## Point defects in crystals that contain oxygen and their calculated change in volume per atom, substitution energy and distance to the site's neighbours

For 9 point defects in crystals that contain oxygen, the table reports change in volume per atom, substitution energy and distance to the site's neighbours as obtained from calculations with PET-OMat-S. These calculations were carried out in UPET.

```
crystal,crystal structure,defect,change in volume (%),substitution energy (eV),mean distance to neighbours (Å)
GaAgO2,Pna2_1,"Al-doped, cell of 32 atoms",-0.98,-2.921,1.78
HfTi3O8,Immm,"Ta-doped, cell of 36 atoms",0.92,0.152,2.00
Mg4SiGeO8,P3m1,"Sb-doped, cell of 28 atoms",6.34,5.246,2.36
ZnSnO3,R32,"Sb-doped, cell of 40 atoms",0.11,0.946,2.04
ZrHfO4,Cmmm,"Y-doped, cell of 24 atoms",2.48,2.257,2.24
MgTi2CdO6,R3,"Zr-doped, cell of 40 atoms",1.75,-0.729,2.11
KZn2BBr2O3,R32,"Sb-doped, cell of 63 atoms",1.51,2.263,2.07
ScGaCu2O4,P-3m1,"Ti-doped, cell of 32 atoms",0.65,-2.394,2.06
La2Ti2O7,Fd-3m,"Al-doped, cell of 44 atoms",-0.45,2.421,1.98
```

Across the table, the change in volume per atom is largest for Sb-doped Mg4SiGeO8 and smallest for Al-doped GaAgO2. The two values are 6.34 % and -0.98 %. Where the change in volume per atom is larger, the distance to the site's neighbours is usually larger as well. A counterexample is found in Ta-doped HfTi3O8 and Sb-doped ZnSnO3. With 0.92 % against 0.11 %, Ta-doped HfTi3O8 has the larger change in volume per atom. With 2.00 Å against 2.04 Å, its distance to the site's neighbours is still smaller than that of Sb-doped ZnSnO3.

All defects considered here carry no charge. Atoms are exchanged with the pure elements in computing their energies.